Minimum direct gaps in crystals that contain oxygen

The minimum direct gaps of 10 crystals that contain oxygen follow. They were calculated with GPAW, using GLLB-SC. Before these calculations, the structures were relaxed with PBEsol. Unlike the other columns, the mean atomic mass follows from the formula.

| crystal | structure | minimum direct gap (eV) | mean atomic mass (u) |
|---|---|---|---|
| HfSiO4 | F-43m | 9.558 | 45.10 |
| Y2O3 | R-3c | 8.342 | 45.16 |
| Zr3HfO8 | Cmmm | 6.755 | 48.35 |
| HfO2 | fluorite | 6.655 | 70.16 |
| LiTaO3 | Cmcm | 6.321 | 47.18 |
| HfPbO3 | P4mm | 4.664 | 86.74 |
| SnSiO4 | P-42_1m | 4.401 | 35.13 |
| Zn2GaInO5 | P6_3/mmc | 3.140 | 43.92 |
| CaTi2PbO6 | P4/mmm | 3.054 | 43.90 |
| RbKSn2O3 | R-3m | 2.249 | 58.57 |

In this table the minimum direct gap and the mean atomic mass show no clear relation. The minimum direct gap is largest for HfSiO4, 9.558 eV, and smallest for RbKSn2O3, 2.249 eV.